### Calculated volume per atom, density and band gap of crystals of space group Fd-3m

This table holds calculated volume per atom, density and band gap for 10 crystals of space group Fd-3m. The method is r2SCAN+rVV10, and the program is the unnamed code. The mean atomic mass is not a calculated result. It follows from the formula.

```
crystal   mean atomic mass (u)  volume per atom (Å³)  density (g/cm³)  band gap (eV)
Lu2Ti2O7                  50.7                11.274             7.47            3.1
Lu2Sn2O7                  63.6                12.316             8.57            3.5
Lu2Ge2O7                  55.2                10.665             8.59            4.2
Ga3O4                     39.0                10.833             5.98            0.0
Y2Zr2O7                   42.9                13.028             5.47            3.3
La2Si2O7                  40.5                11.278             5.97            4.8
In3O4                     58.4                14.066             6.89            0.0
La2Zr2O7                  52.0                14.257             6.06            4.5
GeO2                      34.9                20.619             2.81            3.8
TiO2                      26.6                24.152             1.83            3.8
```

A higher density tends to go with a smaller volume per atom. Against this tendency, the density of Lu2Sn2O7 exceeds that of Ga3O4 (8.57 g/cm³ against 5.98 g/cm³), while its volume per atom is larger: 12.316 Å³ against 10.833 Å³.

The mean atomic mass explains it. Lu2Sn2O7 averages 63.6 u per atom against 39.0 u for Ga3O4, enough to make it the denser of the two although its volume per atom is larger. Mean volume per atom: 11.418 Å³ for the 3 crystals that contain lutetium, 15.462 Å³ for the rest. The volume per atom is largest for TiO2, at 24.152 Å³, and smallest for Lu2Ge2O7, at 10.665 Å³.